Listed below are the density and mean nearest-neighbour distance of 15 crystals that contain palladium, as calculated with MACE-MPA-0 in MACE 0.3.16. The column for mean atomic mass comes straight from the formula of each crystal, not from the calculations.

```
crystal       structure  mean atomic mass (u)  density (g/cm³)  mean nearest-neighbour distance (Å)
MnPdPt2            P4mm                 137.9             15.0                               2.7317
Pd2PtIrGe4           Pm                 111.3             11.3                               2.5014
PdPtS2            P-3m1                  91.4              9.0                               2.5330
NiPd2Pt             R3m                 116.7             13.4                               2.6368
Ni3Au2Pd2Pt        Fmm2                 122.2             13.9                               2.6489
PdSi              I-4m2                  67.3              7.2                               2.4631
Ni2PdSn         Heusler                  85.6             10.1                               2.6364
Ti7PdSi8             Pm                  41.6              4.7                               2.4611
Pd3PtSe8            R-3                  95.5              7.8                               2.5288
NiAu2PdSi4           Pm                  83.9              9.2                               2.4267
Fe3Ni2Pd4Si3      P-3m1                  66.2              8.5                               2.4207
PdPtAs4             P-1                 100.2              8.1                               2.4530
La3Pd3As4         I-43d                 103.6              7.5                               2.7714
PdO2             rutile                  46.1              6.7                               2.0114
FeNi4Pd2Pt         P4mm                  87.3             11.2                               2.5527
```

- As a tendency, mean atomic mass and density rise together. Entries with a higher mean atomic mass generally show a higher density.
- Not every pair follows this. La3Pd3As4 has a higher mean atomic mass than Ni2PdSn, 103.6 u against 85.6 u, yet its density is lower: 7.5 g/cm³ against 10.1 g/cm³.
- For La3Pd3As4, the heavier atoms are outweighed by a larger volume per atom: 22.9 Å³ against 14.1 Å³ for Ni2PdSn. This is why La3Pd3As4 is the less dense of the two.
- Pd3PtSe8 and NiAu2PdSi4 form a further exception. The mean atomic mass of Pd3PtSe8, 95.5 u, is higher than the 83.9 u of NiAu2PdSi4, whereas the density of Pd3PtSe8, 7.8 g/cm³, is lower than the 9.2 g/cm³ of NiAu2PdSi4.
- Because density is mean atomic mass over volume per atom, Pd3PtSe8 can be less dense than NiAu2PdSi4 while having the heavier atoms. Each atom of Pd3PtSe8 occupies 20.3 Å³, whereas in NiAu2PdSi4 it occupies 15.1 Å³.
- The 8 crystals that contain platinum have a mean density of 11.2 g/cm³. For the others, the mean is 7.7 g/cm³.